rev-vdW-DF2 calculations in VASP 6.6.1 gave the density and volume per atom listed here for 9 crystals of three elements.

```
crystal   structure  density (g/cm³)  volume per atom (Å³)
SiPb6C3         R3m            9.639                 22.52
W2Te3S           Pm            8.751                 24.75
BaPbO2         Pma2            7.822                 19.98
In3Cu5O4         Cm            6.231                 16.13
TiNb2Se6        R-3            6.071                 21.50
HfTi3Se8      P-3m1            5.942                 22.21
Ga2PN         P-3m1            5.745                 13.33
Cu2WS4        I-42m            4.930                 21.13
InP2N3       P6/mmm            4.607                 13.14
```

A tendency showed between volume per atom and density: the two mostly rose together. Against this tendency, HfTi3Se8 had a larger volume per atom than BaPbO2 (22.21 Å³ and 19.98 Å³) but a lower density (5.942 g/cm³ and 7.822 g/cm³). Densities follow from mean atomic mass divided by volume per atom. For mass in u and volume in Å³, a factor of 1.6605 gives the value in g/cm³. At the top of the range in density stood SiPb6C3 with 9.639 g/cm³, and at the bottom InP2N3 with 4.607 g/cm³. A similar volume per atom (22.52 Å³ for SiPb6C3, 22.21 Å³ for HfTi3Se8) did not mean a similar density, which came out as 9.639 g/cm³ and 5.942 g/cm³.